Point defects in crystals that contain tungsten: calculated maximum atomic spin moment and density of states near the Fermi level

Calculations with LDA, carried out in SIESTA, provide the maximum atomic spin moment and density of states near the Fermi level of the 8 point defects in crystals that contain tungsten listed below. The geometries were taken from an earlier relaxation with PBE+D3(BJ).

| crystal | crystal structure | defect | max. spin moment of an atom (μB) | DOS within 0.4 eV of the Fermi level (states/eV per atom) |
|---|---|---|---|---|
| VWMo2S8 | Imm2 | S vacancy (site 2 of 4), cell of 23 atoms | 0.00 | 0.26 |
| TaWS4 | P-6m2 | V-doped, cell of 24 atoms | 0.00 | 0.35 |
| VW2MoS8 | Pmm2 | Al-doped, cell of 24 atoms | 0.00 | 0.36 |
| VWS4 | P-6m2 | In-doped, cell of 24 atoms | 0.28 | 0.42 |
| VWTe2S2 | P-6m2 | Se-doped, cell of 24 atoms | 0.37 | 0.49 |
| VWSe2S2 | P3m1 | Bi-doped, cell of 24 atoms | 0.49 | 0.56 |
| VWO4 | P-6m2 | N-doped, cell of 24 atoms | 0.52 | 0.30 |
| ZrWS4 | P-6m2 | V-doped, cell of 24 atoms | 0.68 | 0.28 |

No clear relation between density of states near the Fermi level and maximum atomic spin moment is apparent in this table. At 0.56 states/eV per atom, the density of states near the Fermi level of Bi-doped VWSe2S2 is the highest in this set. That of the S vacancy in VWMo2S8, at 0.26 states/eV per atom, is the lowest.